## Calculated mean nearest-neighbour distance, Fermi velocity, density of states near the Fermi level and density for crystals of space group I4/mmm

For 12 crystals of space group I4/mmm, mean nearest-neighbour distance, Fermi velocity, density of states near the Fermi level and density were calculated with optB88-vdW in CP2K 2026.2 and are given in the table.

| crystal | mean nearest-neighbour distance (Å) | mean Fermi velocity (×10⁵ m/s) | DOS within 0.2 eV of the Fermi level (states/eV per atom) | density (g/cm³) |
|---|---|---|---|---|
| TaAu2 | 2.85 | 3.73 | 0.73 | 18.04 |
| ZrGa3 | 2.78 | 7.26 | 0.29 | 6.97 |
| CaSi2 | 2.45 | 6.08 | 0.41 | 2.21 |
| TaPd3 | 2.78 | 5.14 | 0.38 | 13.37 |
| Hf2Au | 2.97 | 4.79 | 0.37 | 15.00 |
| YC2 | 1.68 | 9.46 | 0.25 | 4.52 |
| LuC2 | 1.65 | 10.07 | 0.23 | 8.66 |
| PdPt2 | 2.81 | 3.19 | 2.01 | 17.51 |
| AuPt2 | 2.82 | 3.41 | 1.34 | 19.66 |
| CaGe2 | 2.57 | 5.37 | 0.51 | 4.02 |
| Zr2Pd | 2.91 | 4.03 | 0.72 | 7.88 |
| WGe2 | 2.71 | 4.51 | 0.32 | 11.50 |

Where the density of states near the Fermi level was higher, the Fermi velocity was mostly lower. The comparison of CaSi2 with WGe2 ran the other way. With 0.41 states/eV per atom against 0.32 states/eV per atom, CaSi2 had the higher density of states near the Fermi level, yet its Fermi velocity of 6.08 ×10⁵ m/s was higher than the 4.51 ×10⁵ m/s of WGe2.

Likewise, CaGe2 had a higher density of states near the Fermi level than Hf2Au (0.51 states/eV per atom against 0.37 states/eV per atom), while the Fermi velocity of CaGe2 (5.37 ×10⁵ m/s) was higher than that of Hf2Au (4.79 ×10⁵ m/s). Crystals that contain palladium, 3 in all, averaged 1.04 states/eV per atom in density of states near the Fermi level, against 0.49 states/eV per atom for the remaining ones. In density of states near the Fermi level, the table spanned 0.23 states/eV per atom (LuC2) to 2.01 states/eV per atom (PdPt2).